Crystals of space group Amm2 that contain oxygen: computed density and band gap

Below are 17 crystals of space group Amm2 that contain oxygen with their density and band gap. The values were calculated with r2SCAN, using VASP 6.6.1.

\begin{tabular}{lrr}
\hline
crystal & density (g/cm³) & band gap (eV) \\
\hline
BaCaNb2O6 & 5.73 & 0.000 \\
WMoSO3 & 7.81 & 0.000 \\
BaCaZrNbO6 & 5.47 & 0.000 \\
TiFeBi2O6 & 7.16 & 0.360 \\
MgCd3O4 & 5.57 & 0.719 \\
Ca2TiPbO6 & 5.21 & 1.395 \\
MgV2ZnO6 & 3.43 & 1.683 \\
CrMoO6 & 3.57 & 1.746 \\
NbAlSn2O6 & 5.99 & 1.760 \\
WMoO6 & 5.54 & 1.773 \\
CaTi2PbO6 & 6.04 & 2.741 \\
ZrGeO3 & 4.96 & 2.794 \\
GeSiO3 & 4.30 & 3.193 \\
Ba2Zr4SnPbO12 & 6.53 & 3.235 \\
RbScHf2O6 & 7.02 & 3.916 \\
La3ScO6 & 5.90 & 4.088 \\
CsNbO3 & 5.05 & 4.136 \\
\hline
\end{tabular}

The density does not follow the band gap in any clear way in this set. For GeSiO3 and Ba2Zr4SnPbO12, the band gap hardly differs (3.193 eV, 3.235 eV), while the density does (4.30 g/cm³, 6.53 g/cm³). Of the crystals in the table, WMoSO3 has the highest density, 7.81 g/cm³, and MgV2ZnO6 the lowest density, 3.43 g/cm³.